Each row gives the calculated maximum shift of a host atom and maximum atomic spin moment of one of 7 point defects in crystals that contain hafnium (r2SCAN+D3(BJ)-ATM, the unnamed code).

\begin{tabular}{lrrrr}
\hline
crystal & crystal structure & defect & max. shift of a host atom (Å) & max. spin moment of an atom (μB) \\
\hline
Hf3N4 & I-43d & Hf vacancy, cell of 27 atoms & 0.753 & 0.44 \\
ThHf2O6 & P-31m & Hf interstitial, cell of 28 atoms & 0.283 & 0.35 \\
Zr2HfTiO8 & I-4 & Hf vacancy, cell of 47 atoms & 0.241 & 0.74 \\
Zr2HfTiSi4O16 & C2 & Si vacancy (site 1 of 3), cell of 23 atoms & 0.206 & 0.74 \\
HfSF2 & P4/mmm & F vacancy, cell of 31 atoms & 0.138 & 0.07 \\
ZrHf2TiO8 & P-42m & Cu interstitial, cell of 49 atoms & 0.137 & 0.34 \\
Hf2SeS3 & P3m1 & Se vacancy, cell of 23 atoms & 0.033 & 0.00 \\
\hline
\end{tabular}

Mean maximum atomic spin moment: 0.61 μB for the 3 crystals that contain zirconium, 0.21 μB for the rest. Where the maximum atomic spin moment is larger, the maximum shift of a host atom tends to be larger too. The Si vacancy in Zr2HfTiSi4O16 goes against this: its maximum atomic spin moment is larger than that of the Hf interstitial in ThHf2O6 (0.74 μB against 0.35 μB), yet its maximum shift of a host atom is smaller (0.206 Å against 0.283 Å).